**Calculated density of states near the Fermi level, change in volume per atom and distance to the site's neighbours of point defects in crystals that contain tungsten**

The table lists the density of states near the Fermi level, change in volume per atom and distance to the site's neighbours of 12 point defects in crystals that contain tungsten, calculated with PBEsol in VASP 6.6.1.

| crystal | crystal structure | defect | DOS within 0.4 eV of the Fermi level (states/eV per atom) | change in volume (%) | mean distance to neighbours (Å) |
|---|---|---|---|---|---|
| TaWSi4 | C2/m | 16.7% Nb | 0.25 | 0.65 | 2.653 |
| WSi2 | I4/mmm | Nb-doped, +2% biaxial strain in the (001) plane, cell of 27 atoms | 0.18 | 0.52 | 2.649 |
| Co2Ni2WSi7 | R3m | 14.3% Ga | 0.28 | 0.95 | 2.607 |
| TaCo6W | P-6m2 | 16.7% Pt | 0.78 | 6.60 | 2.587 |
| Ta2VWP4 | P3m1 | 6.25% Se | 0.35 | 0.78 | 2.547 |
| W3Mo5N8 | P-6m2 | 12.5% S | 0.48 | 4.84 | 2.461 |
| Ta2W3CN4 | P-6m2 | 25% O | 0.34 | 13.20 | 2.413 |
| RuWO4 | Cmmm | 25% P | 0.45 | 20.95 | 2.334 |
| HfWN2 | P-6m2 | O-doped, cell of 36 atoms | 0.40 | 0.29 | 2.286 |
| GaW3N | Pm-3m | 14.3% S | 0.45 | 3.31 | 2.231 |
| WMoC2 | Pmm2 | B-doped, cell of 32 atoms | 0.24 | 0.57 | 2.210 |
| Hf3W3C5 | Cm | 11.1% Ta | 0.35 | -0.68 | 2.192 |

TaWSi4 with 16.7% Nb has the largest distance to the site's neighbours in the table at 2.653 Å, while Hf3W3C5 with 11.1% Ta has the smallest at 2.192 Å. The data give no clear link between the distance to the site's neighbours and the density of states near the Fermi level. The mean distance to the site's neighbours is 2.636 Å among the 3 crystals that contain silicon and 2.362 Å among the others.